# The longitudinal speed of sound, shear modulus and formation energy of crystals of space group Pm-3m

I ran PBEsol calculations in GPAW for 10 crystals of space group Pm-3m, and the table collects the resulting longitudinal speed of sound, shear modulus and formation energy.

\begin{tabular}{lrrr}
\hline
crystal & longitudinal speed of sound (km/s) & shear modulus (GPa) & formation energy (eV/atom) \\
\hline
Ge4TeS3 & 5.109 & 49.85 & -0.157 \\
SnPb3S4 & 3.796 & 32.15 & -0.518 \\
Sr3GeSe4 & 4.248 & 28.45 & -1.536 \\
Fe3GeC & 7.612 & 152.13 & -0.044 \\
ZrTa3C4 & 7.041 & 226.88 & -0.752 \\
Ca3SbN & 5.909 & 53.09 & -1.161 \\
MgSn3S4 & 4.737 & 32.58 & -0.652 \\
Ca4Se3O & 5.419 & 38.97 & -2.027 \\
BaB6 & 8.680 & 134.06 & -0.422 \\
Hf3TaC4 & 6.494 & 212.36 & -0.933 \\
\hline
\end{tabular}

I see a general tendency for the shear modulus to be higher when the longitudinal speed of sound is higher. It is a tendency, not a law. The tendency does not hold for BaB6 compared with ZrTa3C4. Although the longitudinal speed of sound of BaB6 is higher (8.680 km/s against 7.041 km/s), its shear modulus, 134.06 GPa, is lower than the 226.88 GPa of ZrTa3C4. If I separate the 3 crystals that contain carbon from the others, their mean shear modulus comes to 197.12 GPa, compared with 52.74 GPa. ZrTa3C4 has the highest shear modulus here (226.88 GPa), while Sr3GeSe4 sits at the other end with 28.45 GPa.